### Calculated elastic constant C33, elastic constant C13 and elastic constant C12 of crystals that contain phosphorus

Using SevenNet with SevenNet-l3i5, we calculated the elastic constant C33, elastic constant C13 and elastic constant C12 of 8 crystals that contain phosphorus. Here are the numbers. We list the mean atomic mass for reference. It is taken from the formula rather than computed.

| crystal | structure | C33 (GPa) | C13 (GPa) | mean atomic mass (u) | C12 (GPa) |
|---|---|---|---|---|---|
| In2SbP | R3m | 80.48 | 27.98 | 96 | 29.95 |
| Ga6Sb3As2P | P31m | 91.63 | 29.26 | 80 | 32.73 |
| In6SbAs2P3 | P-4m2 | 77.10 | 35.82 | 88 | 24.64 |
| Cd2SiSnP4 | I-4 | 75.28 | 46.74 | 62 | 47.27 |
| Mn3Ni3BiP2 | P-6 | 151.08 | 85.64 | 68 | 100.80 |
| FePtP | P-62m | 247.76 | 172.38 | 94 | 525.66 |
| Ta2VWP4 | P3m1 | 449.63 | 176.61 | 90 | 130.48 |
| ReMoP2 | P-3m1 | 433.22 | 258.81 | 86 | 163.49 |

Of all the crystals listed, Ta2VWP4 has the highest elastic constant C33 at 449.63 GPa, while Cd2SiSnP4 has the lowest at 75.28 GPa. The elastic constant C33 and the elastic constant C13 mostly move together here. A crystal with a higher elastic constant C33 usually also has a higher elastic constant C13. One exception is In2SbP compared with Cd2SiSnP4: In2SbP has the higher elastic constant C33 of the two (80.48 GPa against 75.28 GPa), yet its elastic constant C13 is lower (27.98 GPa against 46.74 GPa).